The following table holds the minimum direct gaps of 13 crystals of space group P4/mmm. The values come from calculations in CP2K 2026.2 with PBE. The crystal structures were relaxed beforehand with PBEsol. The mean atomic mass requires no calculation. It is fixed by the formula.

```
crystal    minimum direct gap (eV)  mean atomic mass (u)
BaHf2PbS6                    0.931                  89.4
BaSrHf2O6                    4.059                  67.8
Ba2YBiO6                     0.556                  66.9
ScNbPb2O6                    1.345                  64.8
BaSrZr2O6                    3.524                  50.3
HfTiO4                       1.468                  48.4
K3Ta2NbO9                    2.322                  47.7
CsScNb2O7                    1.440                  43.2
BaSrTi2O6                    2.053                  41.7
MgZn3O4                      2.646                  35.6
ScAl2InN4                    1.040                  33.7
ScAlN2                       0.695                  25.0
Ca3BN3                       0.662                  24.7
```

The minimum direct gap ranges from 0.556 eV for Ba2YBiO6 to 4.059 eV for BaSrHf2O6. In this set, the mean atomic mass does not follow the minimum direct gap in any clear way. In the series BaSrTi2O6 2.053 eV, BaSrZr2O6 3.524 eV, BaSrHf2O6 4.059 eV, one element moves down a group of the periodic table, and the minimum direct gap rises at every step.